## The mean nearest-neighbour distance and density of crystals that contain manganese

For 7 crystals that contain manganese, we calculated the mean nearest-neighbour distance and density with PBEsol, using VASP. The results are collected in the table that follows. The mean atomic mass in the table is not a result of the calculations. It follows directly from the chemical formula.

```
crystal    structure  mean nearest-neighbour distance (Å)  mean atomic mass (u)  density (g/cm³)
MnPd         WC type                                 2.67                    81             9.25
Mn2Fe3          Fmmm                                 2.39                    55             8.62
Mn3Se2          P4mm                                 2.40                    65             7.11
BaYMnCuO5       P4mm                                 2.05                    47             6.32
SrMnO2        P4/mmm                                 2.07                    44             5.59
Mn2O3           Ia-3                                 1.92                    32             5.08
Sc2MnAlC      P4/mmm                                 2.22                    37             4.10
```

The mean nearest-neighbour distance and the mean atomic mass are broadly linked, in that crystals with a larger mean nearest-neighbour distance mostly show a higher mean atomic mass. One exception is Sc2MnAlC. Its mean nearest-neighbour distance of 2.22 Å is larger than the 2.05 Å of BaYMnCuO5, but its mean atomic mass, at 37 u, is lower than that of BaYMnCuO5, at 47 u. The mean nearest-neighbour distance ranges from 1.92 Å for Mn2O3 up to 2.67 Å for MnPd.